### Formation energy, net spin moment per atom and mean nearest-neighbour distance of crystals of space group Pnma

This page collects calculated formation energy, net spin moment per atom and mean nearest-neighbour distance for 9 crystals of space group Pnma. The calculations were carried out in the unnamed code at the PBEsol level. The mean atomic mass column is obtained from the formula alone, not from the calculations.

| crystal | mean atomic mass (u) | formation energy (eV/atom) | net moment per atom (μB) | mean nearest-neighbour distance (Å) |
|---|---|---|---|---|
| FeB | 33 | −0.457 | 0.6 | 1.9530 |
| Co2Si | 49 | −0.536 | 0.1 | 2.2804 |
| MnB | 33 | −0.554 | 0.9 | 1.9685 |
| MnCoP | 48 | −0.720 | 1.0 | 2.2281 |
| BaFe2Se3 | 81 | −0.795 | 0.9 | 2.5065 |
| Ni2GeO4F2 | 32 | −1.315 | 0.2 | 1.8223 |
| MnInO3 | 44 | −1.607 | 0.8 | 2.0137 |
| V2GeO4F2 | 31 | −2.276 | 0.4 | 1.8466 |
| LuCrO3 | 55 | −2.823 | 0.6 | 2.0103 |

The mean nearest-neighbour distance of BaFe2Se3, 2.5065 Å, is the largest value in the table. At the other end, 1.8223 Å is obtained for Ni2GeO4F2. Crystals with a larger mean nearest-neighbour distance tend to have a higher mean atomic mass as well. MnCoP and LuCrO3 go against this. Although the mean nearest-neighbour distance of MnCoP (2.2281 Å) is larger than that of LuCrO3 (2.0103 Å), a lower mean atomic mass is obtained for MnCoP: 48 u against 55 u.